### Mean nearest-neighbour distance, band gap, surface energy and ionisation energy in a set of films with (010) faces

For this report, the mean nearest-neighbour distance, band gap, surface energy and ionisation energy of 6 films with (010) faces were calculated with PBE using the unnamed plane-wave code, and the results are collected in the following table.

```
crystal        crystal structure    film  mean nearest-neighbour distance (Å)  band gap (eV)  surface energy (J/m²)  ionisation energy (eV)
SiGeN2O(010)                  Cm   9.0 Å                                1.699          1.825                  1.748                     6.5
Ga3InN4(010)                  Cm   6.6 Å                                1.927          1.170                  1.374                     5.6
HfTiO4(010)                 P2/c  11.2 Å                                1.892          3.211                  0.874                     7.7
Sc2InN3(010)                Immm   6.9 Å                                2.236          1.157                  0.957                     4.0
GaIn4As5(010)               Imm2  10.8 Å                                2.602          0.566                  0.461                     4.9
LiInSe2(010)              Pna2_1  12.8 Å                                2.552          1.790                  0.339                     6.0
```

Crystals with a higher ionisation energy tend to have a larger band gap as well, although this is a general tendency and not a strict rule. When GaIn4As5(010) and Sc2InN3(010) are compared, the tendency is reversed: GaIn4As5(010) has the higher ionisation energy, 4.9 eV against 4.0 eV, yet its band gap is smaller, 0.566 eV against 1.157 eV.